### Calculated densities of states near the Fermi level for crystals that contain gallium

CP2K 2026.2 was used with LDA to calculate densities of states near the Fermi level. The calculations cover 9 crystals that contain gallium. The table below gives the results. Before these calculations, the structures had been relaxed with PBE. The mean atomic mass is not a calculated result. It follows directly from the chemical formula.

| crystal | DOS within 0.2 eV of the Fermi level (states/eV per atom) | mean atomic mass (u) |
|---|---|---|
| AlGaInBSb4 (Cm) | 0.09 | 88.67 |
| Zr4AlGaC2 (P-6m2) | 0.34 | 60.70 |
| V3Ga (Pm-3n) | 1.92 | 55.64 |
| Ga2Ni3Sb2 (C2/m) | 0.47 | 79.86 |
| V3Ga (Cmmm) | 1.18 | 55.64 |
| V3Ga (P6_3/mmc) | 1.80 | 55.64 |
| Ti6GaBSb (P-6) | 0.70 | 54.39 |
| Ti3Al2Ga (P2/m) | 0.86 | 44.55 |
| ZrGa2 (Cmmm) | 0.35 | 76.89 |

Sorting by density of states near the Fermi level gives a rough picture of the mean atomic mass. Crystals with a higher density of states near the Fermi level mostly have a lower mean atomic mass. Compare V3Ga (Pm-3n) with Ti3Al2Ga. The density of states near the Fermi level is 1.92 states/eV per atom for V3Ga (Pm-3n) and 0.86 states/eV per atom for Ti3Al2Ga, so it is higher for V3Ga (Pm-3n). The mean atomic mass is 55.64 u for V3Ga (Pm-3n) and 44.55 u for Ti3Al2Ga, which is higher for V3Ga (Pm-3n). The highest density of states near the Fermi level in the table is that of V3Ga (Pm-3n), 1.92 states/eV per atom. The lowest is that of AlGaInBSb4, 0.09 states/eV per atom. The mean density of states near the Fermi level is 1.63 states/eV per atom for the 3 crystals that contain vanadium and 0.47 states/eV per atom for all others.